In this example, SIESTA and AM05 were used to calculate the density of states near the Fermi level, mean nearest-neighbour distance and surface energy for 10 films with (110) faces, and the results are collected in the table below.

```
crystal        crystal structure    film  DOS within 0.2 eV of the Fermi level (states/eV per atom)  mean nearest-neighbour distance (Å)  surface energy (J/m²)
Fe(110)                      bcc   9.9 Å                                                        1.1                                2.402                    3.1
NiRu(110)                 P4/mmm  10.9 Å                                                        1.6                                2.500                    3.1
FeNi(110)                 P4/mmm   5.2 Å                                                        1.0                                2.433                    3.0
VFe(110)               CsCl type   8.0 Å                                                        1.0                                2.371                    2.8
AlRu(110)              CsCl type   4.2 Å                                                        1.5                                2.563                    2.8
MnCoNiPd(110)               Pmm2   8.6 Å                                                        1.0                                2.430                    2.1
NiSi(110)                  P2_13   9.6 Å                                                        0.4                                2.300                    1.4
InCoCuAu(110)              F-43m   4.3 Å                                                        1.2                                2.586                    1.4
YSc2N3(110)               I4/mmm   9.3 Å                                                        0.0                                2.209                    1.1
LiSc(110)                 P4/mmm  12.5 Å                                                        1.4                                2.953                    1.0
```

As a general pattern, the density of states near the Fermi level tends to be higher where the mean nearest-neighbour distance is larger. Some crystals may not follow it. Looking closely, FeNi(110) and Fe(110) do not fit the pattern. The mean nearest-neighbour distance is 2.433 Å for FeNi(110) and 2.402 Å for Fe(110), while the density of states near the Fermi level is 1.0 states/eV per atom for FeNi(110) and 1.1 states/eV per atom for Fe(110), so the density of states near the Fermi level of FeNi(110) is lower. Looking down the column, NiRu(110) has the highest density of states near the Fermi level in the table (1.6 states/eV per atom), while YSc2N3(110) has the lowest (0.0 states/eV per atom).